Table of electron affinity, ionisation energy and minimum direct gap, sheets that contain bismuth

Below are electron affinity, ionisation energy and minimum direct gap of 8 sheets that contain bismuth. The values come from r2SCAN calculations run in GPAW 26.7.0. All structures were relaxed with PBE before these calculations.

| crystal | electron affinity (eV) | ionisation energy (eV) | minimum direct gap (eV) |
|---|---|---|---|
| Bi2S3 | 5.31 | 6.7 | 1.73 |
| Bi2Se3 | 5.07 | 6.2 | 1.52 |
| PbBi2Te4 | 4.38 | 5.7 | 1.49 |
| Bi2Se2S | 5.07 | 6.3 | 1.49 |
| Bi2Te2Se | 4.57 | 5.7 | 1.43 |
| GeBiSbSe4 | 4.73 | 5.7 | 1.18 |
| InGeBiSe4 | 4.99 | 5.9 | 1.09 |
| GaGeBiSe4 | 4.81 | 5.6 | 0.79 |

Crystals with a larger electron affinity mostly have a higher ionisation energy as well. An exception: GaGeBiSe4 has a larger electron affinity than PbBi2Te4 (4.81 eV, 4.38 eV), while its ionisation energy of 5.6 eV is lower than the 5.7 eV of PbBi2Te4. Bi2S3 has the highest ionisation energy, 6.7 eV. GaGeBiSe4 has the lowest, 5.6 eV.